# Mean nearest-neighbour distance, work function and surface energy across a set of films that contain silicon

For 10 films that contain silicon, the table gives mean nearest-neighbour distance, work function and surface energy as calculated with r2SCAN in the unnamed code.

<table>
<tr><th>crystal</th><th>crystal structure</th><th>film</th><th>mean nearest-neighbour distance (Å)</th><th>work function (eV)</th><th>surface energy (J/m²)</th></tr>
<tr><td>TiSi(010)</td><td>Cmmm</td><td>12.6 Å</td><td>2.64</td><td>3.574</td><td>1.200</td></tr>
<tr><td>NiSi2(110)</td><td>fluorite</td><td>13.5 Å</td><td>2.29</td><td>4.702</td><td>1.232</td></tr>
<tr><td>ThRhSi3(100)</td><td>I4mm</td><td>4.2 Å</td><td>2.54</td><td>4.384</td><td>1.365</td></tr>
<tr><td>LaCu2Si2(100)</td><td>I4/mmm</td><td>4.2 Å</td><td>2.47</td><td>3.667</td><td>1.488</td></tr>
<tr><td>TiNiSi4(11-20)</td><td>R-3m</td><td>7.3 Å</td><td>2.32</td><td>4.618</td><td>1.553</td></tr>
<tr><td>NiSi(001)</td><td>Pmmn</td><td>9.4 Å</td><td>2.34</td><td>4.614</td><td>2.027</td></tr>
<tr><td>TaSi2(11-20)</td><td>P6_222</td><td>6.4 Å</td><td>2.53</td><td>4.281</td><td>2.223</td></tr>
<tr><td>TaWSi4(010)</td><td>Cmmm</td><td>15.9 Å</td><td>2.57</td><td>4.279</td><td>2.293</td></tr>
<tr><td>LuRu2Si2(100)</td><td>I4/mmm</td><td>4.2 Å</td><td>2.46</td><td>4.471</td><td>2.372</td></tr>
<tr><td>ZrTiSi2(010)</td><td>Pmn2_1</td><td>20.3 Å</td><td>2.52</td><td>2.522</td><td>2.543</td></tr>
</table>

Crystals with a larger mean nearest-neighbour distance mostly have a smaller work function, though not without exceptions. Compare ThRhSi3(100) with LaCu2Si2(100): ThRhSi3(100) has the larger mean nearest-neighbour distance, 2.54 Å against 2.47 Å, and still its work function (4.384 eV) is larger than that of LaCu2Si2(100) (3.667 eV). Likewise, TaWSi4(010) has a larger mean nearest-neighbour distance than ZrTiSi2(010) (2.57 Å vs. 2.52 Å), and still the work function of TaWSi4(010), 4.279 eV, is larger than that of ZrTiSi2(010), 2.522 eV. With 4.702 eV, NiSi2(110) has the largest work function in the table, while ZrTiSi2(010) has the smallest, 2.522 eV. Taking the 3 crystals that contain titanium as one group, their mean work function is 3.571 eV, against 4.343 eV for the rest.